## Point defects in crystals that contain indium: maximum shift of a host atom and outward shift of the neighbours

Calculations with PBE, run in VASP 6.6.1, supplied the maximum shift of a host atom and outward shift of the neighbours of the 14 point defects in crystals that contain indium collected in the table below.

```
crystal      crystal structure                                                                       defect  max. shift of a host atom (Å)  mean outward shift of neighbours (Å)
InPt5P                  P4/mmm                                           In-on-P antisite, cell of 28 atoms                           0.15                                 0.148
Al2In3As3P2                R3m                   In-on-Al antisite (next to 3 As and 1 P), cell of 30 atoms                           0.15                                 0.144
Al2In3Sb4As                 Cm                           In-on-Al antisite (next to 4 Sb), cell of 30 atoms                           0.13                                 0.129
GaInAsP                   P3m1                  In-on-As antisite (next to 1 Ga and 3 In), cell of 32 atoms                           0.20                                 0.127
In4As3P                   P3m1                                           As-on-P antisite, cell of 32 atoms                           0.08                                 0.059
YSc6InN8                  Cmmm                          N vacancy (next to 2 In and 4 Sc), cell of 31 atoms                           0.13                                 0.041
Al2GaInSe6                  R3                            Ga-on-Al antisite (site 2 of 2), cell of 40 atoms                           0.05                                 0.036
GaInP2                    P3m1                             P-on-Ga antisite (site 1 of 3), cell of 36 atoms                           0.14                                 0.026
Sc3In2N5                  C2/m                          N vacancy (next to 4 In and 2 Sc), cell of 29 atoms                           0.12                                 0.018
AlGa3InSb5                 R3m                            Al-on-Ga antisite (site 2 of 3), cell of 30 atoms                           0.01                                 0.004
InAs                  wurtzite  As-on-In antisite, −3% biaxial strain in the (0001) plane, cell of 36 atoms                           0.12                                -0.022
AlInSe3                    R3c                                                 In vacancy, cell of 29 atoms                           0.17                                -0.100
AlGaIn2O6                P-6m2                                          Ga-on-In antisite, cell of 30 atoms                           0.13                                -0.129
In4P3N                   P-43m                                                  P vacancy, cell of 31 atoms                           0.24                                -0.191
```

The outward shift of the neighbours and the maximum shift of a host atom show no clear connection in this table. The P vacancy in In4P3N has the smallest outward shift of the neighbours in the table (-0.191 Å), and the In-on-P antisite in InPt5P the largest (0.148 Å).